Maximum zone-centre phonon frequency without LO shift, density and minimum optical phonon frequency in crystals that contain nitrogen, computed values

The table lists 13 crystals that contain nitrogen. For each one it gives the maximum zone-centre phonon frequency without LO shift, density and minimum optical phonon frequency. All values were calculated with PBE in CP2K.

| crystal | max. phonon at Γ, no LO shift (cm⁻¹) | density (g/cm³) | min. optical phonon at Γ (cm⁻¹) |
|---|---|---|---|
| AlBN2 (P-6m2) | 1178.06 | 2.7 | -251.3 |
| BN (wurtzite) | 1115.66 | 3.4 | 475.1 |
| Al2InP2N (P3m1) | 515.79 | 3.5 | 61.5 |
| ScN (P6_3/mmc) | 499.71 | 3.6 | 224.4 |
| SrTiN2 (P-6m2) | 617.30 | 4.2 | -619.0 |
| ScGaAsN (P3m1) | 518.11 | 4.5 | 135.0 |
| GaAlN2 (R3m) | 692.26 | 4.6 | 185.9 |
| GaAlN2 (P3m1) | 684.96 | 4.6 | 198.0 |
| InB2PN2 (P3m1) | 944.98 | 4.8 | 119.8 |
| YGaN2 (R3m) | 621.00 | 5.1 | 105.0 |
| Sc2InN3 (I4/mmm) | 562.52 | 5.6 | 129.1 |
| HfGeN2 (P4/mmm) | 411.54 | 9.7 | -137.9 |
| WMoN2 (P3m1) | 717.40 | 10.8 | 93.3 |

The maximum zone-centre phonon frequency without LO shift does not tell you much about the density here. We see no clear trend.

Look at the sign of each phonon frequency. The program prints an imaginary frequency as a negative value. Such a value shows that the structure is not stable in this form. Some of these crystals are known only on paper. These calculations do not tell us which ones can be made.